Band gap and electron affinity of films with (11-20) faces

Calculations with HSE06 in VASP 6.6.1 give the band gap and electron affinity of the 13 films with (11-20) faces shown in the table. Before the calculations, each structure was relaxed using PBEsol.

| crystal | crystal structure | film | band gap (eV) | electron affinity (eV) |
|---|---|---|---|---|
| MgCdSeS(11-20) | R3m | 8.3 Å | 3.24 | 3.6 |
| CdHgS2(11-20) | P3m1 | 6.2 Å | 2.65 | 3.9 |
| AlGa2As3(11-20) | P3m1 | 4.0 Å | 2.36 | 3.4 |
| Al2AsP(11-20) | P3m1 | 11.8 Å | 2.30 | 3.7 |
| Pb2SeS(11-20) | R-3m | 4.2 Å | 2.28 | 3.0 |
| MgZnHgTe3(11-20) | P3m1 | 11.2 Å | 2.02 | 3.7 |
| AlGaInP3(11-20) | P3m1 | 9.9 Å | 1.69 | 4.2 |
| Al2PN(11-20) | R3m | 5.2 Å | 1.66 | 4.1 |
| Ca4Sb2Se(11-20) | P-6m2 | 12.4 Å | 1.42 | 2.5 |
| BaHfN2(11-20) | R3m | 7.3 Å | 1.35 | 2.1 |
| NaSnN(11-20) | P6_3mc | 8.3 Å | 1.18 | 2.7 |
| B2SbAs(11-20) | R3m | 7.1 Å | 1.05 | 4.4 |
| CaCd2As2(11-20) | P-3m1 | 6.6 Å | 0.83 | 3.8 |

Plotting the electron affinity against the band gap for these entries gives no recognizable trend. The band gap ranges from 0.83 eV for CaCd2As2(11-20) to 3.24 eV for MgCdSeS(11-20).